Films that contain indium: band gap, surface energy, work function and mean nearest-neighbour distance

Calculated here with LDA in VASP: band gap, surface energy, work function and mean nearest-neighbour distance of 11 films that contain indium, one row per crystal.

| crystal | crystal structure | film | band gap (eV) | surface energy (J/m²) | work function (eV) | mean nearest-neighbour distance (Å) |
|---|---|---|---|---|---|---|
| LuIn3(111) | Cu3Au type | 5.2 Å | 0.00 | 1.0 | 3.9 | 2.9757 |
| Li5InTl(11-20) | R3m | 6.8 Å | 0.00 | 0.8 | 3.9 | 2.6573 |
| MgAl2InSi2(100) | Pmn2_1 | 7.9 Å | 0.00 | 0.9 | 4.3 | 2.6138 |
| InSb(010) | Pmmn | 17.5 Å | 0.00 | 0.5 | 4.4 | 2.9620 |
| InNi(10-10) | P6/mmm | 5.9 Å | 0.00 | 1.6 | 4.5 | 2.4739 |
| InIrBi(110) | half-Heusler | 4.6 Å | 0.00 | 0.9 | 4.6 | 2.6512 |
| GaInTe2(11-20) | R-3m | 8.3 Å | 0.00 | 0.4 | 4.8 | 2.7749 |
| In2CoNi(110) | P4/mmm | 6.5 Å | 0.00 | 1.3 | 4.8 | 2.5898 |
| InAlN2(11-20) | R-3m | 6.1 Å | 0.00 | 2.0 | 4.9 | 1.9638 |
| Al2InSb2As(100) | I-4m2 | 6.4 Å | 0.00 | 0.7 | 4.9 | 2.5858 |
| InCoCuAu(110) | F-43m | 6.4 Å | 0.00 | 1.4 | 5.0 | 2.5821 |

The largest mean nearest-neighbour distance in the table belongs to LuIn3(111) (2.9757 Å), the smallest mean nearest-neighbour distance to InAlN2(11-20) (1.9638 Å). Sorting by surface energy roughly reverses the order by mean nearest-neighbour distance, with a higher surface energy usually meaning a smaller mean nearest-neighbour distance. Not every pair follows the tendency. The surface energy of LuIn3(111) is higher than that of Al2InSb2As(100) (1.0 J/m² versus 0.7 J/m²), while its mean nearest-neighbour distance of 2.9757 Å is larger than the 2.5858 Å of Al2InSb2As(100).